Table of Young's modulus and mean nearest-neighbour distance for crystals of space group P4/nmm

Each of the 10 crystals of space group P4/nmm in the table was calculated with PBEsol in the unnamed code, and the columns give the Young's modulus and mean nearest-neighbour distance that came out.

```
crystal,Young's modulus (GPa),mean nearest-neighbour distance (Å)
TiV2N,234.2,2.10
NaZnAs,59.6,2.73
Cr4AlGa,270.6,2.44
TiNbN2,447.9,2.10
HfTiSi,180.3,2.67
TiRuGe,133.2,2.58
NaAgTe,34.4,2.98
ThSbS,125.8,2.86
LaNiBP,129.8,2.22
LaAgSb2,91.0,3.00
```

The Young's modulus and the mean nearest-neighbour distance broadly run against each other here. Where the Young's modulus is higher, the mean nearest-neighbour distance is mostly smaller. An example that breaks the trend is HfTiSi, which has a higher Young's modulus than LaNiBP (180.3 GPa and 129.8 GPa) but a mean nearest-neighbour distance that is larger (2.67 Å and 2.22 Å). The mean Young's modulus is 248.9 GPa among the 4 crystals that contain titanium and 118.5 GPa among the rest.